**Calculated Debye temperature, volume per atom and formation energy, crystals that contain arsenic**

The following table holds Debye temperature, volume per atom and formation energy of 8 crystals that contain arsenic, as computed with PET-OMat-S+D3(BJ) in UPET.

| crystal | structure | elastic Debye temperature (K) | volume per atom (Å³) | formation energy (eV/atom) |
|---|---|---|---|---|
| Co4SbAs3S4 | R3 | 517 | 14.5 | -0.55 |
| Co2SbAsS2 | P2_1 | 479 | 15.0 | -0.52 |
| Al12BiSb2As3P6 | P1 | 369 | 23.0 | -0.33 |
| Al5InAs6 | C222 | 348 | 23.6 | -0.36 |
| Ga4InAs5 | I-4 | 289 | 24.0 | -0.26 |
| In2AsP | Pmn2_1 | 259 | 27.0 | -0.17 |
| InAs | zinc blende | 235 | 28.6 | -0.17 |
| GaInBiAs | R3m | 199 | 30.3 | -0.04 |

The order by volume per atom is the exact reverse of the order by Debye temperature. Mean Debye temperature: 266 K for the 5 crystals that contain indium, 455 K for all others. The Debye temperature spans from 199 K for GaInBiAs to 517 K for Co4SbAs3S4.

These calculations do not show whether all of these crystals can be made, and some exist only on paper.